**Elemental crystals: Fermi velocity, Drude plasma energy, density of states near the Fermi level and density**

Listed in this table are 14 elemental crystals, together with their Fermi velocity, Drude plasma energy, density of states near the Fermi level and density. All values were calculated with r2SCAN using the unnamed code.

```
crystal  structure  mean Fermi velocity (×10⁵ m/s)  Drude plasma energy (eV)  DOS within 0.2 eV of the Fermi level (states/eV per atom)  density (g/cm³)
Cd        P6_3/mmc                          11.203                       8.1                                                       0.29            8.562
Si        I4_1/amd                          13.322                      10.6                                                       0.33            3.060
W              bcc                           8.554                       7.5                                                       0.39           19.190
Na             fcc                          11.077                       6.1                                                       0.45            1.012
Li             fcc                           8.794                       6.9                                                       0.46            0.548
Li            R-3m                           8.519                       6.8                                                       0.46            0.549
Na            C2/m                          10.457                       6.1                                                       0.46            1.012
Mo             bcc                           8.430                       8.7                                                       0.56           10.182
Ru            Fmm2                           6.044                       7.8                                                       0.76           12.298
W           P6/mmm                           3.690                       6.5                                                       1.25           18.740
Rh             fcc                           6.428                      10.3                                                       1.26           12.460
V              bcc                           4.140                       8.2                                                       1.66            6.373
Zr             bcc                           4.114                       6.4                                                       1.76            6.620
La             bcc                           2.943                       5.1                                                       2.75            6.039
```

Crystals with a higher Fermi velocity tend, on the whole, to have a lower density of states near the Fermi level. An exception is found in Na (C2/m) and W (bcc). The Fermi velocity of Na (C2/m) is higher (10.457 ×10⁵ m/s against 8.554 ×10⁵ m/s), but its density of states near the Fermi level, at 0.46 states/eV per atom, is higher than that of W (bcc), at 0.39 states/eV per atom.